Calculations with AM05, run in VASP, provide the degree of spin polarisation near the Fermi level and net spin moment per atom of the 6 crystals of space group P3m1 in the table below. We use crystal structures that PBEsol relaxed beforehand. We take the mean atomic mass from the chemical formula. No calculation is needed for it.

| crystal | degree of spin polarisation (%) | net moment per atom (μB) | mean atomic mass (u) |
|---|---|---|---|
| HfNbCrN3 | 7.3 | 0.368 | 60.9 |
| Co2BrN | 19.2 | 0.283 | 52.9 |
| CoNiRu2 | 19.5 | 0.444 | 79.9 |
| Co3Ni4Cu3 | 57.3 | 0.681 | 60.2 |
| Mn2AsCl | 67.4 | 2.260 | 55.1 |
| CoNiPd2 | 67.8 | 0.793 | 82.6 |

In most cases, a crystal with a larger net spin moment per atom also shows a higher degree of spin polarisation near the Fermi level. The tendency does not hold for HfNbCrN3 and Co2BrN. Although HfNbCrN3 has a larger net spin moment per atom (0.368 μB against 0.283 μB), its degree of spin polarisation near the Fermi level is lower than that of Co2BrN (7.3 % against 19.2 %). Of all entries, CoNiPd2 has the highest degree of spin polarisation near the Fermi level, at 67.8 %, and HfNbCrN3 the lowest degree of spin polarisation near the Fermi level, at 7.3 %.